Listed are 12 crystals of space group Pnma that contain oxygen with their band gap and mean nearest-neighbour distance, as calculated by PBEsol in Quantum ESPRESSO.

```
crystal    band gap (eV)  mean nearest-neighbour distance (Å)
ScBiO3               2.8                                 2.14
GaHO2                3.6                                 1.39
NaNbO3               2.0                                 2.06
LaMnO3               0.0                                 2.06
Al2SnO5              2.5                                 1.81
LiFeNO4              0.0                                 1.55
LiFeAsO4             0.0                                 1.83
Mg2SiO4              4.7                                 1.76
LiO                  2.0                                 1.76
NaScSe2O6            3.8                                 1.82
CdSeO3               3.2                                 1.84
LiFePO4              0.2                                 1.70
```

The largest mean nearest-neighbour distance in the table is found for ScBiO3 (2.14 Å), the smallest for GaHO2 (1.39 Å). A clear connection between the mean nearest-neighbour distance and the band gap is not apparent in these data. For LiFeAsO4 (1.83 Å) and NaScSe2O6 (1.82 Å), the mean nearest-neighbour distance is nearly the same, whereas the band gap is 0.0 eV for the former and 3.8 eV for the latter.